Comparison of crystals that contain indium by formation energy and density

We calculated the formation energy and density for 10 crystals that contain indium using SevenNet-0 in SevenNet 0.13.0, and the results are gathered in the table.

| crystal | structure | formation energy (eV/atom) | density (g/cm³) |
|---|---|---|---|
| GaIn3N4 | Cc | -0.0558 | 6.537 |
| In2CuSnO6 | P-6m2 | -1.2607 | 6.509 |
| GaInAg2Se4 | I-4 | -0.4455 | 5.424 |
| InBiO3 | C2/m | -1.3808 | 8.010 |
| LiInTe2 | R3m | -0.5926 | 4.693 |
| Ga4InSb2As3 | Cm | -0.2316 | 5.251 |
| In2CoAu | Cmmm | 0.0134 | 9.823 |
| GaInCu2O4 | Imm2 | -1.2449 | 6.074 |
| Na3InO2 | Pmmm | -0.9910 | 3.351 |
| Mg2In2CdSiO8 | Cm | -2.0422 | 5.216 |

The density spans a range from 3.351 g/cm³ for Na3InO2 up to 9.823 g/cm³ for In2CoAu, which mark the lowest and highest values in the set. There is no clear trend linking the formation energy to the density in this set.